### Results for crystals of space group Pmn2_1: minimum direct gaps

The minimum direct gaps of 6 crystals of space group Pmn2_1 were computed with VASP, using PBE0, and are shown in the following table. The crystal structures had been relaxed with PBE before these calculations. One column, the mean atomic mass, comes from the formula rather than from the calculations.

| crystal | mean atomic mass (u) | minimum direct gap (eV) |
|---|---|---|
| Li2MgSiS4 | 24.3 | 5.23 |
| NbVO5 | 32.0 | 4.35 |
| MgCu2SiS4 | 38.5 | 3.69 |
| MgAu2SiS4 | 71.8 | 3.55 |
| NbVS5 | 43.4 | 2.25 |
| MgAg2SiS4 | 49.5 | 3.47 |

The minimum direct gap ranges from 2.25 eV for NbVS5 to 5.23 eV for Li2MgSiS4. On the whole, a higher mean atomic mass goes together with a smaller minimum direct gap in this table.

Compare MgAu2SiS4 with NbVS5. The mean atomic mass of MgAu2SiS4 is higher (71.8 u against 43.4 u), while its minimum direct gap is larger (3.55 eV against 2.25 eV), contrary to the tendency. The series MgCu2SiS4 3.69 eV, MgAg2SiS4 3.47 eV, MgAu2SiS4 3.55 eV replaces one element by the next heavier member of its group each time. The minimum direct gap goes up at some steps and down at others.